For 11 crystals of space group R3m, the band gaps were calculated with PBE, using Quantum ESPRESSO. The results are collected in the table that follows. All structures entered the calculations already relaxed, the relaxation having been done with PBE+D3(BJ). Unlike the other columns, the mean atomic mass was not calculated but derived from each formula.

| crystal | band gap (eV) | mean atomic mass (u) |
|---|---|---|
| WS2 | 0.903 | 82.7 |
| BiSbSe3 | 0.000 | 113.5 |
| AlBiO3 | 2.500 | 56.8 |
| SbAsTe2Se | 0.264 | 106.2 |
| TaBiC2 | 0.760 | 103.5 |
| LaYGeI2 | 0.227 | 110.8 |
| VBiC2 | 0.207 | 71.0 |
| ZrTeSe | 0.000 | 99.3 |
| InSe | 0.273 | 96.9 |
| InSbTe2Se | 0.000 | 114.2 |
| Al2SeS | 1.238 | 41.2 |

Crystals with a larger band gap tend, on the whole, to have a lower mean atomic mass. The trend fails for TaBiC2 against VBiC2: TaBiC2 leads in band gap (0.760 eV against 0.207 eV), but its mean atomic mass is higher (103.5 u against 71.0 u). Those 3 crystals that contain tellurium average 0.088 eV in band gap, while the remaining ones average 0.763 eV.